**Table of mean nearest-neighbour distance and surface energy for films with (11-20) faces**

Mean nearest-neighbour distance and surface energy, calculated with PET-OMat-S in UPET 0.3.1, for 9 films with (11-20) faces. Values are below.

```json
[
  {"crystal": "Al3NiCu(11-20)", "crystal structure": "P3m1", "film": "6.1 Å", "mean nearest-neighbour distance (Å)": 2.425, "surface energy (J/m²)": 1.394},
  {"crystal": "Mo2N(11-20)", "crystal structure": "R-3m", "film": "4.4 Å", "mean nearest-neighbour distance (Å)": 1.977, "surface energy (J/m²)": 2.513},
  {"crystal": "FeCoNi(11-20)", "crystal structure": "P3m1", "film": "3.7 Å", "mean nearest-neighbour distance (Å)": 2.351, "surface energy (J/m²)": 2.357},
  {"crystal": "Al4C3(11-20)", "crystal structure": "R-3m", "film": "6.6 Å", "mean nearest-neighbour distance (Å)": 1.958, "surface energy (J/m²)": 1.807},
  {"crystal": "In4AsP2N(11-20)", "crystal structure": "R3m", "film": "6.1 Å", "mean nearest-neighbour distance (Å)": 2.417, "surface energy (J/m²)": 0.496},
  {"crystal": "Zn3Cd2TeS4(11-20)", "crystal structure": "R3m", "film": "4.1 Å", "mean nearest-neighbour distance (Å)": 2.352, "surface energy (J/m²)": 0.145},
  {"crystal": "InAg(11-20)", "crystal structure": "WC type", "film": "8.1 Å", "mean nearest-neighbour distance (Å)": 2.879, "surface energy (J/m²)": 0.408},
  {"crystal": "Si6GeC(11-20)", "crystal structure": "R3m", "film": "5.5 Å", "mean nearest-neighbour distance (Å)": 2.181, "surface energy (J/m²)": 1.096},
  {"crystal": "Mg2AsI(11-20)", "crystal structure": "R3m", "film": "8.9 Å", "mean nearest-neighbour distance (Å)": 2.614, "surface energy (J/m²)": 0.225}
]
```

Mean nearest-neighbour distance and surface energy tend to move in opposite directions here. There are exceptions. Al3NiCu(11-20) and Zn3Cd2TeS4(11-20) go against this. Mean nearest-neighbour distance: 2.425 Å for Al3NiCu(11-20), 2.352 Å for Zn3Cd2TeS4(11-20). Surface energy: 1.394 J/m² for Al3NiCu(11-20), 0.145 J/m² for Zn3Cd2TeS4(11-20). So Al3NiCu(11-20) has the larger mean nearest-neighbour distance but the higher surface energy. InAg(11-20) has the largest mean nearest-neighbour distance in the table, 2.879 Å. Al4C3(11-20) has the smallest, 1.958 Å.